# Comparison of films that contain antimony by density of states near the Fermi level and work function

We calculated the density of states near the Fermi level and work function of 6 films that contain antimony with PBEsol in VASP and list the results below.

```
crystal,crystal structure,film,DOS within 0.2 eV of the Fermi level (states/eV per atom),work function (eV)
Na2Li4InSb(10-10),R-3m,5.6 Å,0.367,2.9
LaAgSb2(100),P4/nmm,6.6 Å,0.572,4.1
Nb4SbO5(110),–,"10 Å, Sb at the surface",0.535,4.1
NiSbSe(001),P2_13,9.0 Å,0.447,4.6
TaSb2(001),C2/m,7.1 Å,0.674,4.7
CdSnSb2(11-20),P3m1,6.9 Å,0.672,4.9
```

- Crystals with a higher density of states near the Fermi level tend to have a larger work function as well.
- LaAgSb2(100) is an exception: its density of states near the Fermi level is higher than that of NiSbSe(001) (0.572 states/eV per atom against 0.447 states/eV per atom), yet its work function is smaller (4.1 eV against 4.6 eV).
- At the top of the density of states near the Fermi level scale stands TaSb2(001) with 0.674 states/eV per atom, at the bottom Na2Li4InSb(10-10) with 0.367 states/eV per atom.